# Crystals of space group Cmcm: computed band gap and formation energy

The table summarizes the band gap and formation energy computed for 7 crystals of space group Cmcm, using the SCAN method as implemented in VASP 6.6.1. The mean atomic mass column is determined by the formula of each crystal, not by the calculations.

```
crystal    band gap (eV)  formation energy (eV/atom)  mean atomic mass (u)
CsLuCdS3            3.18                       -1.63                    86
TlCl                2.79                       -1.12                   120
InI                 1.61                       -0.64                   121
CsLuCdSe3           2.62                       -1.50                   110
NiB                 0.00                       -0.25                    35
NiC                 0.00                        0.60                    35
HfSi2               0.00                       -0.53                    78
```

The formation energies range from -1.63 eV/atom for CsLuCdS3 to 0.60 eV/atom for NiC. A broad inverse correlation between band gap and formation energy is observed, with a larger band gap mostly going together with a lower formation energy. This tendency is not followed by TlCl and CsLuCdSe3. Although the band gap of TlCl is larger (2.79 eV against 2.62 eV), its formation energy of -1.12 eV/atom is higher than the -1.50 eV/atom of CsLuCdSe3.